Listed are 6 crystals of space group I4/mmm with their effective hole mass and minimum direct gap, each calculated with WC in FLEUR. The geometries come from an earlier relaxation with PBE.

| crystal | hole mass (mₑ) | minimum direct gap (eV) |
|---|---|---|
| Zr2Pb3O7 | 0.56 | 2.0 |
| Y2ScInN4 | 0.25 | 0.4 |
| Y2ScAlN4 | 0.35 | 0.4 |
| Sr4Sb2O | 0.26 | 1.1 |
| K2NaCl3 | 1.93 | 4.8 |
| Li4AgI5 | 0.44 | 2.6 |

A larger minimum direct gap mostly goes with a larger effective hole mass. A counterexample is Sr4Sb2O, whose minimum direct gap of 1.1 eV is larger than the 0.4 eV of Y2ScAlN4, while its effective hole mass, 0.26 mₑ, is smaller than the 0.35 mₑ found for Y2ScAlN4.